Calculated values of minimum optical phonon frequency, maximum zone-centre phonon frequency without LO shift and band gap for 11 crystals of space group Cmmm that contain carbon are collected in the table. All calculations used PBEsol and were run in VASP 6.6.1.

| crystal | min. optical phonon at Γ (cm⁻¹) | max. phonon at Γ, no LO shift (cm⁻¹) | band gap (eV) |
|---|---|---|---|
| TiC3O8 | −721.69 | 1076.4 | 0.81 |
| CaMgC4 | −140.66 | 1946.1 | 1.68 |
| Si3CO8 | −652.93 | 954.5 | 2.06 |
| Ti3CN2 | 242.84 | 649.5 | 0.00 |
| BaMgC4 | −245.73 | 1902.2 | 1.58 |
| Ta3NbC4 | 88.10 | 684.4 | 0.00 |
| Zr4CN | 60.48 | 595.3 | 0.00 |
| ZrTi2C | 166.35 | 644.6 | 0.00 |
| MgBeC4 | −373.04 | 1956.2 | 1.84 |
| Hf4CN | 44.85 | 640.0 | 0.00 |
| SrMgC4 | −171.05 | 1931.0 | 1.71 |

Crystals with a larger band gap tend to have a higher maximum zone-centre phonon frequency without LO shift as well. The trend does not hold for Si3CO8 relative to CaMgC4. The band gap is larger for Si3CO8 (2.06 eV) than for CaMgC4 (1.68 eV), while the maximum zone-centre phonon frequency without LO shift is lower for Si3CO8 (954.5 cm⁻¹) than for CaMgC4 (1946.1 cm⁻¹).

Measured band gaps are usually larger than those obtained with PBEsol. Where the table reports a negative phonon frequency, the mode is in fact imaginary, and the structure cannot be stable in this arrangement.